## Crystals that contain silicon: mean nearest-neighbour distance and density

This memo covers 10 crystals that contain silicon. Their mean nearest-neighbour distance and density were calculated with GPAW using r2SCAN, and the results are tabulated below.

| crystal | mean nearest-neighbour distance (Å) | density (g/cm³) |
|---|---|---|
| ZrHf2NbSi4 (Pmm2) | 2.66 | 7.81 |
| HfSiO4 (P-42_1m) | 1.84 | 7.40 |
| Cu2Si (P4/nmm) | 2.38 | 6.71 |
| CoNiPdRuSi8 (Cm) | 2.33 | 5.41 |
| Co3NiSi8 (Cmmm) | 2.30 | 5.02 |
| Si5Sn3 (R3) | 2.48 | 4.51 |
| ZrSi3Ge3C (R3m) | 2.13 | 4.46 |
| SiGe2 (Cmcm) | 2.39 | 4.38 |
| HfSi2GeO8 (C2) | 1.66 | 3.68 |
| Si3Ge (Fmm2) | 2.37 | 2.96 |

In this table there is no clear relationship between mean nearest-neighbour distance and density.